### Computed lattice parameter a, lattice parameter b and density of crystals of space group P2_1/c that contain sulfur

We calculate the lattice parameter a, lattice parameter b and density of 6 crystals of space group P2_1/c that contain sulfur with PBEsol in SIESTA and collect the values in the table below.

<table>
<tr><th>crystal</th><th>a (Å)</th><th>b (Å)</th><th>density (g/cm³)</th></tr>
<tr><td>RbHSO4</td><td>7.663</td><td>5.6350</td><td>3.080</td></tr>
<tr><td>ZnNiS4</td><td>5.660</td><td>5.6943</td><td>4.550</td></tr>
<tr><td>TaRuS4</td><td>5.894</td><td>5.7455</td><td>6.950</td></tr>
<tr><td>CsHSO4</td><td>8.032</td><td>5.7490</td><td>3.471</td></tr>
<tr><td>ZnCuS4</td><td>5.773</td><td>5.7996</td><td>4.393</td></tr>
<tr><td>ZrS2</td><td>6.003</td><td>6.3917</td><td>4.357</td></tr>
</table>

In most pairs of crystals, the one with the larger lattice parameter a has the lower density. Compare TaRuS4 with ZnNiS4: TaRuS4 has the larger lattice parameter a (5.894 Å versus 5.660 Å) but the higher density (6.950 g/cm³ versus 4.550 g/cm³).